Crystals of space group P2/m: minimum optical phonon frequency, mean nearest-neighbour distance and maximum zone-centre phonon frequency without LO shift

Calculations with SevenNet-0, performed in SevenNet 0.13.0, provide the minimum optical phonon frequency, mean nearest-neighbour distance and maximum zone-centre phonon frequency without LO shift of the 13 crystals of space group P2/m tabulated below. The mean atomic mass in the table is not a calculated result but follows directly from the chemical formula.

| crystal | min. optical phonon at Γ (cm⁻¹) | mean nearest-neighbour distance (Å) | max. phonon at Γ, no LO shift (cm⁻¹) | mean atomic mass (u) |
|---|---|---|---|---|
| TaW3 | 72 | 2.75 | 155.95 | 183.12 |
| TaW2Mo | 75 | 2.74 | 183.87 | 161.15 |
| Ni3Ag3Au2Sn4 | -50 | 2.69 | 185.44 | 114.04 |
| Cu3AuSn4 | 28 | 2.66 | 206.86 | 107.81 |
| CoNi2Pt | 76 | 2.56 | 261.97 | 92.85 |
| Sn6SeS5 | -97 | 2.85 | 230.80 | 79.29 |
| Al5Co2Ru3 | 93 | 2.52 | 339.10 | 55.60 |
| Ti3TaAl6Ni2 | 54 | 2.59 | 351.62 | 50.32 |
| MnMo3N4 | -93 | 2.15 | 602.61 | 49.85 |
| TaNb3O8 | 59 | 2.01 | 599.71 | 48.97 |
| ZrGe2SnO8 | 109 | 1.95 | 756.24 | 40.27 |
| Si3Ge | 100 | 2.38 | 395.56 | 39.22 |
| Li2ScVO4 | -35 | 2.10 | 521.65 | 21.72 |

Crystals with a larger mean nearest-neighbour distance tend to have a lower maximum zone-centre phonon frequency without LO shift, although the relation is not strict. The trend does not hold for all pairs. The mean nearest-neighbour distance of Sn6SeS5 is larger than that of TaW2Mo (2.85 Å against 2.74 Å), but its maximum zone-centre phonon frequency without LO shift is higher (230.80 cm⁻¹ against 183.87 cm⁻¹). Among the entries, Sn6SeS5 has the largest mean nearest-neighbour distance, at 2.85 Å, and ZrGe2SnO8 has the smallest mean nearest-neighbour distance, at 1.95 Å. Where the table lists a negative phonon frequency, this should be read as an imaginary frequency, and the structure in this form is accordingly not stable.